Using SevenNet with SevenNet-0+D3(BJ), we computed the density and mean nearest-neighbour distance for a set of 17 crystals that contain tungsten, listed in the table that follows. The column with the mean atomic mass needs no calculation, since it follows from the chemical formula.

```json
[
  {"crystal": "WTeSe", "structure": "P-3m1", "density (g/cm³)": 9.6, "mean nearest-neighbour distance (Å)": 2.6057, "mean atomic mass (u)": 130},
  {"crystal": "WTeSe", "structure": "P6_3mc", "density (g/cm³)": 9.6, "mean nearest-neighbour distance (Å)": 2.6049, "mean atomic mass (u)": 130},
  {"crystal": "W4Te3S5", "structure": "P3m1", "density (g/cm³)": 8.9, "mean nearest-neighbour distance (Å)": 2.5216, "mean atomic mass (u)": 107},
  {"crystal": "WMoTe2S2", "structure": "P3m1", "density (g/cm³)": 8.2, "mean nearest-neighbour distance (Å)": 2.5147, "mean atomic mass (u)": 100},
  {"crystal": "WMoSe4", "structure": "Pmma", "density (g/cm³)": 8.2, "mean nearest-neighbour distance (Å)": 2.5322, "mean atomic mass (u)": 99},
  {"crystal": "WSeS", "structure": "R3m", "density (g/cm³)": 8.8, "mean nearest-neighbour distance (Å)": 2.4542, "mean atomic mass (u)": 98},
  {"crystal": "WSeS", "structure": "P-6m2", "density (g/cm³)": 8.7, "mean nearest-neighbour distance (Å)": 2.4750, "mean atomic mass (u)": 98},
  {"crystal": "W2SeS3", "structure": "P-3m1", "density (g/cm³)": 8.3, "mean nearest-neighbour distance (Å)": 2.4319, "mean atomic mass (u)": 90},
  {"crystal": "W2MoSeS5", "structure": "Cm", "density (g/cm³)": 7.3, "mean nearest-neighbour distance (Å)": 2.4154, "mean atomic mass (u)": 78},
  {"crystal": "WMoSeS3", "structure": "Cm", "density (g/cm³)": 7.1, "mean nearest-neighbour distance (Å)": 2.4263, "mean atomic mass (u)": 76},
  {"crystal": "W3MoS8", "structure": "P-6m2", "density (g/cm³)": 7.2, "mean nearest-neighbour distance (Å)": 2.4075, "mean atomic mass (u)": 75},
  {"crystal": "W2MoS6", "structure": "Cm", "density (g/cm³)": 7.0, "mean nearest-neighbour distance (Å)": 2.4076, "mean atomic mass (u)": 73},
  {"crystal": "WMoS4", "structure": "C2/m", "density (g/cm³)": 6.6, "mean nearest-neighbour distance (Å)": 2.4054, "mean atomic mass (u)": 68},
  {"crystal": "WMoS4", "structure": "Pmma", "density (g/cm³)": 6.6, "mean nearest-neighbour distance (Å)": 2.4061, "mean atomic mass (u)": 68},
  {"crystal": "Gd2WSiO8", "structure": "I-4", "density (g/cm³)": 7.5, "mean nearest-neighbour distance (Å)": 1.8498, "mean atomic mass (u)": 55},
  {"crystal": "WSiO5", "structure": "I4mm", "density (g/cm³)": 4.6, "mean nearest-neighbour distance (Å)": 1.7195, "mean atomic mass (u)": 42},
  {"crystal": "Li2ZrWO6", "structure": "R3", "density (g/cm³)": 5.8, "mean nearest-neighbour distance (Å)": 1.9653, "mean atomic mass (u)": 38}
]
```

WTeSe (P-3m1) stands out with the largest mean nearest-neighbour distance in the table (2.6057 Å), and WSiO5 has the smallest mean nearest-neighbour distance (1.7195 Å). Crystals with a larger mean nearest-neighbour distance mostly have a higher mean atomic mass as well, though the trend is not strict. An exception to this trend shows up with WMoSe4 and W4Te3S5. Although WMoSe4 has the larger mean nearest-neighbour distance of the two (2.5322 Å against 2.5216 Å), its mean atomic mass is lower, at 99 u against 107 u.